### Tellurium-doped crystals: change in volume per atom and maximum gap near the Fermi level

Here are 7 tellurium-doped crystals. For each I give the change in volume per atom and maximum gap near the Fermi level as I calculated them at the rVV10 level with the unnamed code.

```
crystal,crystal structure,defect,change in volume (%),max. gap near the Fermi level (eV)
GaS,P6_3/mmc,"Te-doped, cell of 32 atoms",3.1,0.975
SiS2,CdI2 type,"Te-doped, cell of 72 atoms",1.6,0.933
HfSe2,CdI2 type,"Te-doped, cell of 27 atoms",1.4,0.604
HfS2,CdI2 type,"Te-doped, cell of 27 atoms",1.1,1.155
SnS2,CdI2 type,"Te-doped, cell of 27 atoms",1.0,0.842
TlI,Cmcm,"Te-doped, cell of 24 atoms",-1.0,1.507
BiI,C2/m,"Te-doped, cell of 24 atoms",-1.3,0.310
```

I can't find any clear relation between change in volume per atom and maximum gap near the Fermi level in this table. I get the largest maximum gap near the Fermi level for Te-doped TlI (1.507 eV) and the smallest maximum gap near the Fermi level for Te-doped BiI (0.310 eV).